# Elastic constant C12 and shear modulus in crystals of three elements from calculations

For 11 crystals of three elements, the elastic constant C12 and shear modulus were calculated with PET-OMat-S. The calculations were done in UPET 0.3.1. The table shows the results.

| crystal | structure | C12 (GPa) | shear modulus (GPa) |
|---|---|---|---|
| YZn3C2 | P6/mmm | 123 | 30 |
| Co6Ni5Rh | P3m1 | 136 | 91 |
| VGaGe2 | P3m1 | 69 | 12 |
| LuPtSn2 | P4/mmm | 104 | 29 |
| Al6CoNi3 | P3m1 | 92 | 81 |
| MnFe4Ni2 | R-3m | 113 | 48 |
| In5Sb3N2 | R3m | 31 | 11 |
| Ga2SnTe | I-42d | 28 | 19 |
| Li2CuSb | F-43m | 46 | 28 |
| Mg4CdS5 | P3m1 | 45 | 19 |
| Li2AlPt | F-43m | 71 | 37 |

The highest shear modulus in the table belongs to Co6Ni5Rh (91 GPa). The lowest shear modulus belongs to In5Sb3N2 (11 GPa). Crystals with a higher elastic constant C12 tend to have a higher shear modulus as well. This is a general trend and not a strict rule.

One exception can be seen when YZn3C2 is compared with Al6CoNi3. YZn3C2 has the higher elastic constant C12, 123 GPa against 92 GPa. But its shear modulus is lower, 30 GPa against 81 GPa. LuPtSn2 and Li2AlPt also do not follow the tendency. Of the two, LuPtSn2 has the higher elastic constant C12, 104 GPa compared with 71 GPa. Its shear modulus, however, is lower. It is 29 GPa for LuPtSn2 and 37 GPa for Li2AlPt.